Calculated formation energy and volume per atom of crystals that contain zirconium

The following table contains 19 crystals that contain zirconium. For each, the formation energy and volume per atom were computed with PBE in CP2K.

```
crystal	structure	formation energy (eV/atom)	volume per atom (Å³)
Zr2Co2SbAs	R3m	-0.7600	17.840
ZrO2	C2/m	-3.3674	15.213
Ba4ZrHfTi2O12	I4/mmm	-3.2183	14.108
Zr4Hf3Ge	Pmm2	-0.1012	22.127
Zr2GeO6	C222	-2.6045	22.887
ZrNbC2	P4/mmm	-0.7523	12.197
ZrMoS5	Pm	-0.5811	24.396
Zr2HfTiPb4O12	Amm2	-2.4310	14.424
ZrCo5IrGe6	Cmm2	-0.2293	13.926
ZrHf2TiSe8	I-42m	-1.0072	23.945
Zr4AlIn	P-6m2	-0.3022	21.757
Zr2WMoSi4Ge4	Pmm2	-0.2014	16.047
ZrTiSe4	Imma	-1.2498	24.732
ZrCdSbN	P3m1	-0.0678	25.567
ZrNbMo2N4	Cmmm	-0.7612	10.915
ZrTa2HgO8	Cm	-2.5379	13.621
ZrNb3C4	R-3m	-0.6882	11.777
ZrSe2	P4_2/nmc	-1.1116	24.419
Zr2Si3Ge3C2	R3m	0.1848	18.054
```

In this table, the formation energy shows no clear dependence on the volume per atom. Of the crystals in the table, Zr2Si3Ge3C2 has the highest formation energy at 0.1848 eV/atom, and ZrO2 the lowest at −3.3674 eV/atom.

Dividing the table into the 5 crystals that contain oxygen and the remainder gives mean formation energies of −2.8318 eV/atom and −0.5449 eV/atom, respectively. With a volume per atom of 14.108 Å³, Ba4ZrHfTi2O12 is close to ZrCo5IrGe6 (13.926 Å³). Their formation energies, however, are clearly different: −3.2183 eV/atom for Ba4ZrHfTi2O12 and −0.2293 eV/atom for ZrCo5IrGe6.